## Films with (001) faces, calculated ionisation energy and electron affinity

The ionisation energy and electron affinity of 7 films with (001) faces in this table come from PBE+D3(BJ) calculations in CP2K. Structures had been relaxed with PBE before these calculations.

\begin{tabular}{lrrrr}
\hline
crystal & crystal structure & film & ionisation energy (eV) & electron affinity (eV) \\
\hline
CuP2(001) & P2\_1/c & 13.9 Å & 5.332 & 5.192 \\
MgGeO3(001) & C2/c & 7.7 Å & 6.476 & 4.864 \\
MgSiO3(001) & C2/m & 16.7 Å & 6.141 & 3.608 \\
Mg2ZnO3(001) & Immm & 4.5 Å & 3.912 & 3.508 \\
KSbS2(001) & C2/c & 5.9 Å & 4.964 & 3.456 \\
CsGaS2(001) & C2/c & 5.5 Å & 4.946 & 2.178 \\
Rb5H4Cl(001) & I4/mmm & 6.2 Å & 3.584 & 0.692 \\
\hline
\end{tabular}

- Ionisation energy ranges from 3.584 eV for Rb5H4Cl(001) to 6.476 eV for MgGeO3(001).
- Where the electron affinity is larger, the ionisation energy is usually higher too.
- The trend fails for CuP2(001) against MgGeO3(001). Electron affinity: 5.192 eV and 4.864 eV. Ionisation energy: 5.332 eV and 6.476 eV. So CuP2(001) has the larger electron affinity, yet its ionisation energy is lower.